# Calculated distance to the site's neighbours and change in volume per atom of chlorine-doped crystals

This section reports the distance to the site's neighbours and change in volume per atom of 11 chlorine-doped crystals. The values were calculated with the unnamed plane-wave code, using PBE.

```
crystal     crystal structure                      defect  mean distance to neighbours (Å)  change in volume (%)
ZrB2                   P6/mmm  Cl-doped, cell of 24 atoms                            2.352                 5.942
Hf3TiC2N2                P4mm  Cl-doped, cell of 32 atoms                            2.528                 3.096
ZnS                       R3m  Cl-doped, cell of 30 atoms                            2.598                 2.843
Nb2CN                    Imm2  Cl-doped, cell of 32 atoms                            2.400                 2.596
SnSe2                   I-42d  Cl-doped, cell of 30 atoms                            2.727                 2.169
Cd8TeSe3S4                 Pm  Cl-doped, cell of 32 atoms                            2.858                 1.461
CdS                    P6_3mc  Cl-doped, cell of 48 atoms                            2.818                 1.354
ZnAlInSe4                 I-4  Cl-doped, cell of 35 atoms                            2.673                 1.191
Mo6SnS8                   R-3  Cl-doped, cell of 30 atoms                            2.464                 0.721
Cr4AlCuTe8              F-43m  Cl-doped, cell of 28 atoms                            2.944                 0.288
Pb3TeS2                 P-3m1  Cl-doped, cell of 24 atoms                            3.247                −0.753
```

- When the crystals are compared in pairs, the one with the larger distance to the site's neighbours usually has the smaller change in volume per atom.
- A counterexample is Cl-doped SnSe2, whose distance to the site's neighbours (2.727 Å) is larger than that of Cl-doped Mo6SnS8 (2.464 Å) but whose change in volume per atom (2.169 %) is larger than the value for Cl-doped Mo6SnS8 (0.721 %).
- A mean distance to the site's neighbours of 3.016 Å is obtained for the 3 crystals that contain tellurium, compared with 2.570 Å for the others.
- Of the crystals listed, Cl-doped Pb3TeS2 has the largest distance to the site's neighbours, 3.247 Å, and Cl-doped ZrB2 has the smallest distance to the site's neighbours, 2.352 Å.